The table below covers 10 crystals of space group P2_13 and gives the lattice parameter a, longitudinal speed of sound and elastic constant C11 of each. PBE calculations in VASP supply every value.

```json
[
  {"crystal": "SnSO", "a (Å)": 5.808, "longitudinal speed of sound (km/s)": 4.378, "C11 (GPa)": 103.3},
  {"crystal": "Al2AsP", "a (Å)": 6.874, "longitudinal speed of sound (km/s)": 6.382, "C11 (GPa)": 130.8},
  {"crystal": "ZrTeO", "a (Å)": 6.093, "longitudinal speed of sound (km/s)": 4.802, "C11 (GPa)": 144.1},
  {"crystal": "ZrSO", "a (Å)": 5.745, "longitudinal speed of sound (km/s)": 6.418, "C11 (GPa)": 199.1},
  {"crystal": "NiSi", "a (Å)": 4.518, "longitudinal speed of sound (km/s)": 6.218, "C11 (GPa)": 215.8},
  {"crystal": "HfSO", "a (Å)": 5.695, "longitudinal speed of sound (km/s)": 5.195, "C11 (GPa)": 219.2},
  {"crystal": "RuSi", "a (Å)": 4.735, "longitudinal speed of sound (km/s)": 6.503, "C11 (GPa)": 293.6},
  {"crystal": "IrSi", "a (Å)": 4.770, "longitudinal speed of sound (km/s)": 5.182, "C11 (GPa)": 354.1},
  {"crystal": "CoSi", "a (Å)": 4.429, "longitudinal speed of sound (km/s)": 7.511, "C11 (GPa)": 368.0},
  {"crystal": "FeSi", "a (Å)": 4.448, "longitudinal speed of sound (km/s)": 7.996, "C11 (GPa)": 382.1}
]
```

The data show a tendency for the lattice parameter a to fall as the elastic constant C11 rises, so crystals with a higher elastic constant C11 mostly show a smaller lattice parameter a. The tendency does not hold for IrSi and NiSi. Although IrSi has a higher elastic constant C11 (354.1 GPa, against 215.8 GPa for NiSi), its lattice parameter a of 4.770 Å is larger than the 4.518 Å of NiSi.

Nearly equal elastic constants C11 (215.8 GPa for NiSi, 219.2 GPa for HfSO) go with clearly different lattice parameters a (4.518 Å and 5.695 Å). SnSO shows the lowest elastic constant C11 (103.3 GPa), while FeSi shows the highest (382.1 GPa). The 5 crystals that contain silicon have a mean elastic constant C11 of 322.7 GPa. The others average 159.3 GPa.